**Calculated ionisation energy, electron affinity and minimum direct gap of films that contain tellurium**

Listed below are ionisation energy, electron affinity and minimum direct gap for 11 films that contain tellurium. None of the values is measured, since all come from HSE03 calculations in VASP 6.6.1. Before these calculations, all structures had been relaxed with PBEsol.

```
crystal,crystal structure,film,ionisation energy (eV),electron affinity (eV),minimum direct gap (eV)
CdTe(10-10),wurtzite,11.9 Å,5.600,3.7,1.88
Ag6TeO6(11-20),R-3,10.3 Å,5.589,4.5,1.31
MgZnHgTe3(100),Imm2,11.2 Å,5.562,3.8,1.80
HgTe(10-10),wurtzite,4.0 Å,5.306,3.9,1.44
Hg3Te2Se(100),I-4m2,9.1 Å,5.297,4.3,0.98
PbTe(100),NiAs type,4.5 Å,5.025,3.7,1.44
Pb5TeSe2S2(11-20),R-3m,8.6 Å,4.923,3.4,1.54
ScAlTeC(11-20),R3m,15.2 Å,4.790,3.8,0.96
GeSnTeSe(11-20),R3m,6.3 Å,4.652,4.1,0.78
Pb2TeS(110),P4/mmm,6.3 Å,4.528,3.4,1.16
Ge2SnTe3(010),Cm,4.2 Å,4.517,3.7,0.98
```

CdTe(10-10) shows the largest minimum direct gap in the table, with 1.88 eV. GeSnTeSe(11-20) lies at the other end, with 0.78 eV. Crystals with a larger minimum direct gap tend to have a higher ionisation energy. One exception concerns Pb5TeSe2S2(11-20) and Ag6TeO6(11-20). Of the two, Pb5TeSe2S2(11-20) has the larger minimum direct gap, at 1.54 eV compared with 1.31 eV. Its ionisation energy of 4.923 eV is nevertheless lower than the 5.589 eV found for Ag6TeO6(11-20).